## Zinc-doped crystals: maximum atomic spin moment, gap between filled and empty levels and distance to the site's neighbours

Below are 8 zinc-doped crystals. For each, the table gives maximum atomic spin moment, gap between filled and empty levels and distance to the site's neighbours, calculated with PBEsol in GPAW 26.7.0.

| crystal | crystal structure | defect | max. spin moment of an atom (μB) | gap between filled and empty levels (eV) | mean distance to neighbours (Å) |
|---|---|---|---|---|---|
| AlGaCl6 | – | Zn-doped, sheet, cell of 32 atoms | 0.05 | 0.000 | 2.4105 |
| GePbB2O6 | R-3 | Zn-doped, cell of 40 atoms | 0.09 | 0.000 | 1.9298 |
| TlGeF3 | – | Zn-doped, sheet, cell of 20 atoms | 0.29 | 0.367 | 2.5720 |
| CsLi2Cl3 | Cmcm | Zn-doped, cell of 24 atoms | 0.33 | 0.584 | 2.5632 |
| NaF | rock salt | Zn-doped, cell of 32 atoms | 0.39 | 0.058 | 2.3530 |
| VCu3Se4 | P-43m | Zn-doped, cell of 32 atoms | 0.52 | 0.000 | 2.4230 |
| Al2CoO4 | spinel | Zn-doped, cell of 28 atoms | 2.44 | 0.846 | 1.9494 |
| CrF3 | R-3c | Zn-doped, cell of 32 atoms | 2.70 | 0.000 | 2.0000 |

Compare distance to the site's neighbours with gap between filled and empty levels. No clear pattern emerges in this table. Zn-doped GePbB2O6 and Zn-doped Al2CoO4 have nearly the same distance to the site's neighbours, 1.9298 Å and 1.9494 Å. Their gap between filled and empty levels differs clearly: 0.000 eV against 0.846 eV.